# Shear modulus, bulk modulus and mean nearest-neighbour distance computed for crystals that contain tin

Values of shear modulus, bulk modulus and mean nearest-neighbour distance for 17 crystals that contain tin follow. They were calculated with GFN1-xTB in tblite 0.8.0. The formula alone gives the mean atomic mass. It is not a calculated result.

```
crystal     structure  shear modulus (GPa)  mean atomic mass (u)  bulk modulus (GPa)  mean nearest-neighbour distance (Å)
SiSn3            Fmm2                 15.3                    96                57.3                                2.607
Ge6SnPb            Pm                 23.9                    95                60.6                                2.528
Si3Sn13          P3m1                 18.6                   102                63.3                                2.722
Si2GeSn3        I-4m2                 21.5                    81                65.5                                2.581
Ge13Sn             Cm                 32.0                    76                69.1                                2.501
SiSn         P6_3/mmc                 20.8                    73                69.8                                2.468
Si5Sn          Cmc2_1                 29.3                    43                72.2                                2.419
Si6Ge9Sn         P3m1                 31.4                    59                72.6                                2.471
Si3Ge3Sn2        P2_1                 28.3                    67                74.4                                2.453
Si3Ge2Sn           Cm                 35.4                    58                75.4                                2.451
Si2GeSn          Pmm2                 28.9                    62                76.8                                2.464
Si3Sn            Cmcm                 30.8                    51                79.8                                2.433
Si5Sn            C2/m                 37.3                    43                81.8                                2.423
Si14GeSn        P-42m                 42.4                    37                82.7                                2.429
Si3GeSnC5      C222_1                115.5                    34               189.5                                1.936
Si6GeSnC8          Cm                124.0                    28               194.9                                1.931
Si8GeSnC10         P1                126.0                    27               195.2                                1.927
```

The shear modulus ranges from 15.3 GPa for SiSn3 to 126.0 GPa for Si8GeSnC10. Crystals with a higher shear modulus mostly have a lower mean atomic mass. Ge13Sn is an exception: its shear modulus is higher than that of Si5Sn (Cmc2_1) (32.0 GPa against 29.3 GPa), yet its mean atomic mass is higher (76 u against 43 u).